# Computed volume per atom and density for crystals of space group P-3m1 that contain sulfur

The table lists the calculated volume per atom and density of 9 crystals of space group P-3m1 that contain sulfur. All values were obtained with rVV10 in VASP.

```json
[
  {"crystal": "TiVS4", "volume per atom (Å³)": 18.67, "density (g/cm³)": 3.365},
  {"crystal": "ZrTiS4", "volume per atom (Å³)": 21.32, "density (g/cm³)": 3.471},
  {"crystal": "ZrVS4", "volume per atom (Å³)": 20.50, "density (g/cm³)": 3.650},
  {"crystal": "NbSn2S6", "volume per atom (Å³)": 22.31, "density (g/cm³)": 4.323},
  {"crystal": "Ge3Se2S4", "volume per atom (Å³)": 21.50, "density (g/cm³)": 4.327},
  {"crystal": "HfSn3S8", "volume per atom (Å³)": 23.47, "density (g/cm³)": 4.665},
  {"crystal": "HfVS4", "volume per atom (Å³)": 20.39, "density (g/cm³)": 4.855},
  {"crystal": "PtSn3S8", "volume per atom (Å³)": 22.37, "density (g/cm³)": 4.995},
  {"crystal": "SnSeS", "volume per atom (Å³)": 25.33, "density (g/cm³)": 5.021}
]
```

Where the density is higher, the volume per atom is mostly larger too. One deviation from the trend is found when HfVS4 is compared with NbSn2S6: with a higher density (4.855 g/cm³ against 4.323 g/cm³), HfVS4 nevertheless has a volume per atom that is smaller (20.39 Å³ against 22.31 Å³). The relation used is ρ = 1.6605 × m/V, where m is the mean atomic mass in u, V is the volume per atom in Å³, and ρ is the density in g/cm³. When the crystals are divided according to whether they contain tin, the mean density is 4.751 g/cm³ for the 4 that do and 3.934 g/cm³ for those that do not.